## Calculated mean nearest-neighbour distance and minimum optical phonon frequency for crystals that contain gallium

For 11 crystals that contain gallium, we calculated the mean nearest-neighbour distance and minimum optical phonon frequency with PBEsol, using VASP 6.6.1, and collect the results here.

\begin{tabular}{lrrr}
\hline
crystal & structure & mean nearest-neighbour distance (Å) & min. optical phonon at Γ (cm⁻¹) \\
\hline
Al2Ga & I4/mmm & 2.8337 & 84.1 \\
Hf2Ga & I4/mcm & 2.7565 & 79.2 \\
Li2MgGa & P6\_3/mmc & 2.6684 & 36.2 \\
Ga2Ni & P-3m1 & 2.4529 & 82.5 \\
Ga3As2P & P3m1 & 2.4014 & 55.6 \\
AlGa3AsP3 & P3m1 & 2.3720 & 55.5 \\
Al3Ga2P5 & I-4m2 & 2.3628 & 74.5 \\
GaInBAs3 & Imm2 & 2.3336 & 48.6 \\
GaIn2SbN2 & Imm2 & 2.1480 & 67.3 \\
LuAlGa2O6 & R3 & 1.9414 & 140.2 \\
ZnAlGaO4 & R3m & 1.9256 & 102.1 \\
\hline
\end{tabular}

Of all entries, Al2Ga has the largest mean nearest-neighbour distance, at 2.8337 Å, and ZnAlGaO4 the smallest, at 1.9256 Å. No clear link between mean nearest-neighbour distance and minimum optical phonon frequency appears in these data.